UPET calculations at the PET-OMat-S level provide the formation energy and mean nearest-neighbour distance listed here for 11 crystals that contain tantalum. Whether every crystal listed here can actually be made is not settled by these calculations. Some are known only on paper.

```
crystal             formation energy (eV/atom)  mean nearest-neighbour distance (Å)
TaNbVN3 (P3)                             −1.07                               2.0354
Ta2N (CdI2 type)                         −0.84                               2.1899
Zr2Ta3CrN6 (P3m1)                        −1.00                               2.2081
Ta3Nb3P5C (R32)                          −0.41                               2.3151
TaAl3Ni2 (P4/mmm)                        −0.53                               2.5544
TaSbS2 (P-6m2)                           −0.77                               2.5650
LaTaSe4 (Cmc2_1)                         −1.11                               2.6109
Ti3TaSi2Ge2 (Pmmm)                       −0.40                               2.6164
TaSiGe (I4mm)                            −0.26                               2.7326
TaRuW (P3m1)                              0.17                               2.7416
Ta3W2 (I4/mmm)                           −0.08                               2.7935
```

Mean nearest-neighbour distance and formation energy tend to rise together here: a higher formation energy mostly comes with a larger mean nearest-neighbour distance. Not every pair follows this. For Ta2N, the formation energy is higher than for LaTaSe4 (−0.84 eV/atom against −1.11 eV/atom), but the mean nearest-neighbour distance is smaller (2.1899 Å against 2.6109 Å). With 2.7935 Å, Ta3W2 has the largest mean nearest-neighbour distance listed, while TaNbVN3 has the smallest at 2.0354 Å.